Below you will find volume per atom and minimum optical phonon frequency of 7 crystals that contain tungsten. The numbers come from PBEsol calculations run in VASP.

```
crystal  structure  volume per atom (Å³)  min. optical phonon at Γ (cm⁻¹)
Ta2PtW      P4/mmm                16.433                             45.9
WSiO4         Cmmm                 9.382                            134.6
TaWN2         Pmm2                10.365                            142.1
HfWO4         P2_1                10.757                            114.4
Ga3W        I4/mmm                14.920                            106.6
AgW3         Fm-3m                15.938                             93.0
Al3W        I4/mmm                14.920                            187.4
```

The volume per atom is largest for Ta2PtW, at 16.433 Å³, and smallest for WSiO4, at 9.382 Å³. Sorting by volume per atom mostly sorts by minimum optical phonon frequency in reverse: crystals with a larger volume per atom generally show a lower minimum optical phonon frequency. Compare Al3W with WSiO4: Al3W has the larger volume per atom, 14.920 Å³ against 9.382 Å³, and still its minimum optical phonon frequency is higher, 187.4 cm⁻¹ against 134.6 cm⁻¹.